Computed maximum atomic spin moments of crystals that contain lead

This table holds calculated maximum atomic spin moments for 8 crystals that contain lead. The calculations used r2SCAN and were run in the unnamed code. The crystal structures used here had been relaxed beforehand with PBE. The mean atomic mass in the table is not a result of the calculations. It follows from the formula of each crystal.

```
crystal                    mean atomic mass (u)  max. spin moment of an atom (μB)
BaMnPbBi (Imm2)                          152.11                              4.23
BaMnPbAs (Imm2)                          118.60                              3.97
TiSnPb3C3 (P3m1)                         103.03                              1.69
Tl2FePb2O6 (I4/mmm)                       88.64                              2.98
CrTl2Pb2O6 (I4/mmm)                       88.29                              1.47
HfRuPb2O6 (P4/mmm)                        79.00                              1.21
RuPbO3 (cubic perovskite)                 71.25                              1.27
TiRuPb2O6 (Fm-3m)                         65.93                              1.13
```

The mean atomic mass and the maximum atomic spin moment tend to move together in this set: crystals with a higher mean atomic mass usually have a larger maximum atomic spin moment. An exception to this is TiSnPb3C3. Its mean atomic mass (103.03 u) is higher than that of Tl2FePb2O6 (88.64 u), yet its maximum atomic spin moment (1.69 μB) is smaller than the 2.98 μB of Tl2FePb2O6. At the top of the maximum atomic spin moment range is BaMnPbBi with 4.23 μB, and at the bottom is TiRuPb2O6 with 1.13 μB.